**Table of mean nearest-neighbour distance and work function for films with (11-20) faces**

Calculated values of mean nearest-neighbour distance and work function are given below for 12 films with (11-20) faces. All calculations were performed with PBE in SIESTA.

| crystal | crystal structure | film | mean nearest-neighbour distance (Å) | work function (eV) |
|---|---|---|---|---|
| CoNiSi2Ge2(11-20) | R3m | 7.8 Å | 2.376 | 4.647 |
| CaMg2BiN(11-20) | – | 10 Å, N at the surface | 2.357 | 2.134 |
| AlCoNi(11-20) | P3m1 | 6.5 Å | 2.404 | 4.058 |
| ZnCuSe2(11-20) | R3m | 4.0 Å | 2.381 | 5.830 |
| Ti4C3N(11-20) | R-3m | 7.6 Å | 2.084 | 3.545 |
| AgAu2Pd3(11-20) | – | 8 Å, Ag at the surface | 2.757 | 4.399 |
| ZnSnN2(11-20) | P-6m2 | 3.7 Å | 2.069 | 4.377 |
| RhRu(11-20) | R-3m | 5.3 Å | 2.570 | 4.431 |
| MgZrSb2(11-20) | R-3m | 6.0 Å | 2.908 | 4.193 |
| PtTeSe(11-20) | P3m1 | 7.9 Å | 2.573 | 4.951 |
| AuPd(11-20) | – | 8 Å, Au at the surface | 2.757 | 4.888 |
| LiCuPb(11-20) | P6_3/mmc | 7.0 Å | 2.776 | 3.807 |

- The mean nearest-neighbour distance is largest for MgZrSb2(11-20) and smallest for ZnSnN2(11-20), with values of 2.908 Å and 2.069 Å respectively.
- The work function and the mean nearest-neighbour distance do not appear to be related in any clear way here.
- Values of mean nearest-neighbour distance of 2.757 Å for AgAu2Pd3(11-20) and 2.069 Å for ZnSnN2(11-20) are found, despite nearly equal values of work function of 4.399 eV and 4.377 eV.